Calculations with MS2 in GPAW 26.7.0 give the minimum direct gaps of the 11 crystals of space group R3m shown in the table. The geometries used here come from an earlier relaxation with PBE+D3(BJ). Note on the columns: the mean atomic mass is obtained from the formula, not from the calculations.

```json
[
  {"crystal": "InSbSe3", "mean atomic mass (u)": 95, "minimum direct gap (eV)": 0.5},
  {"crystal": "InSe", "mean atomic mass (u)": 97, "minimum direct gap (eV)": 0.7},
  {"crystal": "GaTe", "mean atomic mass (u)": 99, "minimum direct gap (eV)": 0.8},
  {"crystal": "GaInSeS", "mean atomic mass (u)": 74, "minimum direct gap (eV)": 0.9},
  {"crystal": "GaSe", "mean atomic mass (u)": 74, "minimum direct gap (eV)": 1.3},
  {"crystal": "MoTeSe", "mean atomic mass (u)": 101, "minimum direct gap (eV)": 1.3},
  {"crystal": "MoSeS", "mean atomic mass (u)": 69, "minimum direct gap (eV)": 1.6},
  {"crystal": "MoS2", "mean atomic mass (u)": 53, "minimum direct gap (eV)": 1.8},
  {"crystal": "WS2", "mean atomic mass (u)": 83, "minimum direct gap (eV)": 2.0},
  {"crystal": "GaS", "mean atomic mass (u)": 51, "minimum direct gap (eV)": 2.1},
  {"crystal": "Al2SeS", "mean atomic mass (u)": 41, "minimum direct gap (eV)": 2.8}
]
```

The minimum direct gap is largest for Al2SeS and smallest for InSbSe3, at 2.8 eV and 0.5 eV respectively. A larger minimum direct gap mostly goes with a lower mean atomic mass in this table. Compare MoTeSe and InSbSe3: the minimum direct gap is 1.3 eV for MoTeSe and 0.5 eV for InSbSe3, so MoTeSe has the larger minimum direct gap. Its mean atomic mass, however, is higher: 101 u against 95 u. The series GaS 2.1 eV, GaSe 1.3 eV, GaTe 0.8 eV varies only one element down a group of the periodic table. The minimum direct gap falls at every step. For the 3 entries that contain indium, the minimum direct gap averages 0.7 eV. For all other entries it averages 1.7 eV.